**Table of density of states near the Fermi level, distance to the site's neighbours, change in volume per atom and substitution energy for point defects in crystals that contain nickel**

I calculated the density of states near the Fermi level, distance to the site's neighbours, change in volume per atom and substitution energy of 8 point defects in crystals that contain nickel with BEEF-vdW, using VASP, and put the results in the table below.

| crystal | crystal structure | defect | DOS within 0.4 eV of the Fermi level (states/eV per atom) | mean distance to neighbours (Å) | change in volume (%) | substitution energy (eV) |
|---|---|---|---|---|---|---|
| NbAl5Ni2 | I4/mmm | Co-doped, cell of 32 atoms | 0.34 | 2.58 | -0.3 | 0.07 |
| NiSi2 | fluorite | Pb-doped, cell of 48 atoms | 0.38 | 2.75 | 5.4 | 5.88 |
| AlNi | CsCl type | Mg-doped, cell of 32 atoms | 0.42 | 2.65 | 2.4 | 2.05 |
| InNi3Sn2 | P6/mmm | Pb-doped, cell of 36 atoms | 0.49 | 2.72 | 0.6 | 0.73 |
| HfNi2Si2 | I4/mmm | In-doped, cell of 25 atoms | 0.59 | 2.49 | 3.5 | 2.66 |
| Ni2Ge | P6_3/mmc | Sb-doped, cell of 36 atoms | 0.62 | 2.62 | 1.6 | 0.68 |
| Co5NiS8 | F-43m | Au-doped, cell of 56 atoms | 0.68 | 2.39 | 1.6 | 1.28 |
| AlNi7 | Fm-3m | Cd-doped, cell of 32 atoms | 1.30 | 2.60 | 2.0 | 2.36 |

I see a tendency for a larger change in volume per atom to come with a higher substitution energy, with a few entries that don't follow it. It doesn't hold for every pair. For Mg-doped AlNi I get a change in volume per atom of 2.4 % and a substitution energy of 2.05 eV, for Cd-doped AlNi7 a change in volume per atom of 2.0 % and a substitution energy of 2.36 eV, so Mg-doped AlNi has the larger change in volume per atom but its substitution energy is lower. The substitution energy ranges from 0.07 eV for Co-doped NbAl5Ni2 up to 5.88 eV for Pb-doped NiSi2. The defect energies are for neutral defects, with atoms exchanged with the pure elements.